## Defect formation energy and density of states near the Fermi level for a set of point defects in crystals that contain tellurium

The table lists the defect formation energy and density of states near the Fermi level of 15 point defects in crystals that contain tellurium, calculated with rVV10 in the unnamed code.

```
crystal	crystal structure	defect	defect formation energy (eV)	DOS within 0.4 eV of the Fermi level (states/eV per atom)
Zr3Te2S4	P3m1	S vacancy (site 2 of 4), cell of 35 atoms	4.094	0.38
VMoTe3S	P3m1	S-on-Mo antisite, cell of 24 atoms	3.821	0.58
WMoTe4	P2_1/m	Mo-on-Te antisite (site 1 of 4), cell of 24 atoms	3.303	0.40
Sc2GeTe2Se2	R3m	Sc vacancy (next to 3 Se and 3 Te), cell of 27 atoms	3.152	0.28
V2Mo2Te7Se	P3m1	Mo vacancy (site 1 of 2), cell of 35 atoms	3.032	0.63
ReMo3TeS7	P3m1	S vacancy (site 6 of 7), cell of 35 atoms	3.006	0.26
ReMo3Te8	Pmm2	Mo vacancy (site 3 of 3), cell of 23 atoms	2.559	0.57
VSnTe4	P2/m	V vacancy, cell of 23 atoms	1.851	0.72
Pt5Te2Se8	P-3m1	Se-on-Pt antisite (site 1 of 3), cell of 45 atoms	1.378	0.33
W2Mo2Te7Se	Pm	W vacancy (next to 1 Se, 5 Te and 2 W), cell of 23 atoms	1.058	0.48
Sn2TeSeS2	P1	Se vacancy (site 1 of 2), cell of 23 atoms	0.875	0.33
FeTe	P4/nmm	Fe interstitial, cell of 33 atoms	0.483	0.75
P8TeSe3	P3m1	Se-on-P antisite (site 3 of 8), cell of 48 atoms	0.192	0.34
WSnTeSeS2	P3m1	Se vacancy, cell of 23 atoms	0.126	0.29
GaGe2SbTe5	P3m1	F interstitial, cell of 37 atoms	-2.454	0.34
```

- The S vacancy in Zr3Te2S4 has the highest defect formation energy, 4.094 eV, and the F interstitial in GaGe2SbTe5 the lowest, -2.454 eV.
- In this table, defect formation energy and density of states near the Fermi level show no clear relation.
- Averaged over the 6 crystals that contain molybdenum, the defect formation energy is 2.796 eV, against 1.077 eV for the others.
- Similar defect formation energy does not mean similar density of states near the Fermi level: the Mo vacancy in V2Mo2Te7Se and the S vacancy in ReMo3TeS7 have 3.032 eV and 3.006 eV, but 0.63 states/eV per atom and 0.26 states/eV per atom.

All defects are neutral. Their energies assume that atoms are exchanged with the pure elements.